# Calculated lattice parameter c, minimum direct gap and lattice parameter b for crystals of space group Cmm2

Below are the lattice parameter c, minimum direct gap and lattice parameter b of 8 crystals of space group Cmm2. They were calculated with VASP, using LDA.

```
crystal,c (Å),minimum direct gap (eV),b (Å)
Y3In5N8,6.5556,1.19,9.47
Y3Al5N8,6.1509,1.18,8.98
Sc2ZnSe2S2,5.2831,1.90,8.08
ZnIn2Se2S2,5.4040,0.95,8.01
ZnGa2Se2S2,5.3526,1.34,7.51
ZnAl2Se2S2,5.3661,2.16,7.50
LuHf2NbO8,6.3709,2.74,6.83
ScHf2NbO8,6.2826,2.71,6.75
```

A larger minimum direct gap generally went together with a smaller lattice parameter b. Y3In5N8 and ZnIn2Se2S2 did not follow this tendency. Y3In5N8 had the larger minimum direct gap of the two (1.19 eV against 0.95 eV), but its lattice parameter b of 9.47 Å was larger than the 8.01 Å of ZnIn2Se2S2.

For ZnAl2Se2S2 2.16 eV, ZnGa2Se2S2 1.34 eV, ZnIn2Se2S2 0.95 eV, in which one element moved down its group, the minimum direct gap went down at every step. The largest minimum direct gap was found for LuHf2NbO8, at 2.74 eV. The smallest minimum direct gap belonged to ZnIn2Se2S2, at 0.95 eV.